Calculated band gap on the k-point mesh and maximum atomic spin moment of crystals of space group P-1 that contain oxygen

We calculated the band gap on the k-point mesh and maximum atomic spin moment of 8 crystals of space group P-1 that contain oxygen with PBE+U, using VASP, and collect the results in the table below. Zero stands for any gap under 0.1 eV.

```
crystal     gap on the k-point mesh (eV)  max. spin moment of an atom (μB)
Rb4FeGe2O7                          2.04                              3.73
RbFeB3O6                            3.57                              3.74
Fe3Ag2TeO8                          0.32                              4.26
Ca2VPdO5                            0.00                              1.01
VCdB2O6                             1.68                              1.03
Li4MnFe3O8                          1.30                              4.27
Rb2K2Mn3O5                          1.08                              4.52
CaV4Cr3O12                          0.32                              3.71
```

We find no evident connection between the band gap on the k-point mesh and the maximum atomic spin moment for this set of crystals. The 3 crystals that contain vanadium have a mean maximum atomic spin moment of 1.92 μB, compared with 4.10 μB for the remaining crystals. Of all entries, the maximum atomic spin moment is largest for Rb2K2Mn3O5, at 4.52 μB, and smallest for Ca2VPdO5, at 1.01 μB.